Listed below are 9 crystals of space group Pc together with their band gaps, as calculated in GPAW 26.7.0 at the HSE06@PBE level. The geometries used here come from an earlier relaxation with r2SCAN. The column of mean atomic masses needs no calculation, since it comes straight from the formula.

| crystal | band gap (eV) | mean atomic mass (u) |
|---|---|---|
| LuTaO4 | 5.66 | 69.99 |
| ZnAg2SiS4 | 2.93 | 54.68 |
| Zn2SiSnN4 | 2.91 | 41.70 |
| ZnAg2SiO4 | 2.14 | 46.65 |
| Zn2SiGeP4 | 1.78 | 44.42 |
| ZnCd2HgS4 | 1.67 | 77.38 |
| ZnCd3Se4 | 1.51 | 89.81 |
| TaNbN2 | 0.90 | 75.47 |
| Ag4TeSe | 0.21 | 106.34 |

As a general trend, a crystal with a higher mean atomic mass tends to have a smaller band gap. The trend does not hold for LuTaO4 and Zn2SiGeP4. Although the mean atomic mass of LuTaO4 is higher (69.99 u against 44.42 u), its band gap of 5.66 eV is larger than the 1.78 eV of Zn2SiGeP4. For the band gap, the extremes are LuTaO4 (5.66 eV) and Ag4TeSe (0.21 eV), the former being the largest and the latter the smallest.